Calculated lattice parameter c and Poisson's ratio of crystals of space group P4/m

In the table, 8 crystals of space group P4/m are given with their lattice parameter c and Poisson's ratio, which were obtained from MACE-MPA-0 calculations in MACE.

| crystal | c (Å) | Poisson's ratio |
|---|---|---|
| Sc8AlInN10 | 4.5038 | 0.207 |
| Li2BiSbO6 | 4.0690 | 0.298 |
| Na2TaNbO6 | 4.0051 | 0.196 |
| Sr2ZrHfO6 | 4.2023 | 0.243 |
| Sr2HfTiO6 | 4.0909 | 0.243 |
| TaNbAg2O6 | 4.0219 | 0.288 |
| HfGe2SnO6 | 4.0896 | 0.304 |
| LaNdB4C4 | 3.8849 | 0.283 |

In this table, Poisson's ratio and lattice parameter c do not appear to be related in any clear way. Among the listed crystals, the Poisson's ratio is highest for HfGe2SnO6, at 0.304, and lowest for Na2TaNbO6, at 0.196.